# Table of outward shift of the neighbours and maximum shift of a host atom for point defects in crystals that contain titanium

Listed below are 12 point defects in crystals that contain titanium. Their outward shift of the neighbours and maximum shift of a host atom were calculated in VASP with PBEsol.

\begin{tabular}{lrrrr}
\hline
crystal & crystal structure & defect & mean outward shift of neighbours (Å) & max. shift of a host atom (Å) \\
\hline
TiH2 & I4/mmm & Ti vacancy, +1.6\% biaxial strain in the (001) plane, cell of 23 atoms & -0.01 & 0.023 \\
HfTi3Ni4Si4 & P-43m & Ni-on-Si antisite (site 2 of 2), cell of 24 atoms & 0.06 & 0.070 \\
Ti2CN & P-3m1 & N vacancy (site 2 of 2), cell of 47 atoms & 0.07 & 0.075 \\
LiTiS2 & P-3m1 & Li-on-Ti antisite, cell of 36 atoms & 0.03 & 0.077 \\
BaTiO3 & Amm2 & Ba vacancy, −2.4\% biaxial strain in the (001) plane, cell of 29 atoms & 0.04 & 0.093 \\
HfTiO4 & I-4m2 & Hf-on-Ti antisite, −1.6\% biaxial strain in the (001) plane, cell of 30 atoms & 0.08 & 0.100 \\
MgTiB2O6 & R-3 & Mg-on-Ti antisite, cell of 40 atoms & 0.10 & 0.105 \\
TiSi3O8 & Cmmm & O vacancy (site 3 of 3), cell of 23 atoms & 0.03 & 0.109 \\
TiTa3Nb2C3 & Cm & C vacancy (next to 1 Nb and 5 Ta), cell of 26 atoms & 0.00 & 0.128 \\
Ti3GeO8 & Immm & Ti vacancy (site 1 of 2), cell of 35 atoms & 0.15 & 0.207 \\
SrTiO3 & I4/mcm & Ti-on-Sr antisite, cell of 40 atoms & -0.09 & 0.569 \\
Ti3PbO8 & Cmmm & O vacancy (next to 1 O, 1 Pb and 2 Ti), cell of 23 atoms & -0.18 & 0.840 \\
\hline
\end{tabular}

The largest outward shift of the neighbours belongs to the Ti vacancy in Ti3GeO8 at 0.15 Å, the smallest outward shift of the neighbours to the O vacancy in Ti3PbO8 at -0.18 Å. No clear link between maximum shift of a host atom and outward shift of the neighbours appears here.